This table covers 11 point defects in crystals that contain chlorine and gives maximum shift of a host atom and defect formation energy for each. The values come from PET-OMat-S+D3(BJ) calculations run in UPET.

\begin{tabular}{lrrrr}
\hline
crystal & crystal structure & defect & max. shift of a host atom (Å) & defect formation energy (eV) \\
\hline
K2BrCl & P4/mmm & Cl vacancy, cell of 31 atoms & 0.11 & 4.7 \\
MgZnCl4 & P2/m & Mg-on-Zn antisite, cell of 24 atoms & 0.02 & -2.4 \\
KNaCl2 & P4/mmm & Na vacancy, cell of 31 atoms & 0.26 & 3.3 \\
K4Br3Cl & Im-3m & K interstitial, cell of 33 atoms & 0.95 & 1.5 \\
Cu3TeS3Cl & R3m & Cu vacancy, cell of 31 atoms & 0.15 & 0.4 \\
Li5BrCl4 & I4/mmm & Br-on-Cl antisite (site 2 of 2), cell of 50 atoms & 0.09 & 0.6 \\
Ag4I3Cl & P3m1 & Cl-on-I antisite (site 2 of 3), cell of 32 atoms & 1.06 & -0.4 \\
Ag4Br3Cl & Pm-3m & Br interstitial, cell of 33 atoms & 0.94 & 0.6 \\
Cs3Rb3IBr2Cl3 & Cmm2 & Rb interstitial, cell of 37 atoms & 1.41 & 1.4 \\
ZrNCl & R-3m & Cl interstitial, cell of 25 atoms & 0.57 & 2.4 \\
NbS2Cl2 & C2/m & S vacancy (site 1 of 2), cell of 29 atoms & 1.09 & 1.2 \\
\hline
\end{tabular}

In this table the defect formation energy neither rises nor falls with the maximum shift of a host atom in any clear way. The largest maximum shift of a host atom belongs to the Rb interstitial in Cs3Rb3IBr2Cl3 (1.41 Å), and the smallest maximum shift of a host atom to the Mg-on-Zn antisite in MgZnCl4 (0.02 Å).

Neutral defects only. Each energy assumes atoms are exchanged with the pure elements.